### Results for crystals of space group R3m that contain sulfur: density, mean nearest-neighbour distance and band gap

We calculated the density, mean nearest-neighbour distance and band gap of 8 crystals of space group R3m that contain sulfur with HSE06, using VASP. The results are collected in the table.

| crystal | density (g/cm³) | mean nearest-neighbour distance (Å) | band gap (eV) |
|---|---|---|---|
| MgHg3Se2S2 | 6.544 | 2.58 | 0.469 |
| ZnHg2PbS4 | 6.302 | 2.53 | 1.345 |
| Zn2Hg2SeS3 | 6.183 | 2.45 | 1.189 |
| Ga4CdSb4S | 5.348 | 2.58 | 0.764 |
| InCdPS | 4.703 | 2.54 | 1.604 |
| Sn4S7O | 4.438 | 2.42 | 1.914 |
| ScInS2 | 4.085 | 2.72 | 0.875 |
| AlCdPS | 3.732 | 2.37 | 2.832 |

At the top of the range for mean nearest-neighbour distance was ScInS2 with 2.72 Å. At the bottom was AlCdPS with 2.37 Å. There was a general trend in the table for the mean nearest-neighbour distance to be smaller when the band gap was larger. The trend did not hold for InCdPS and Zn2Hg2SeS3: InCdPS had the larger band gap (1.604 eV, against 1.189 eV for Zn2Hg2SeS3), but its mean nearest-neighbour distance, 2.54 Å, was larger than that of Zn2Hg2SeS3, 2.45 Å. It was not shown by these calculations that all the crystals can be made. Some of them are only on paper.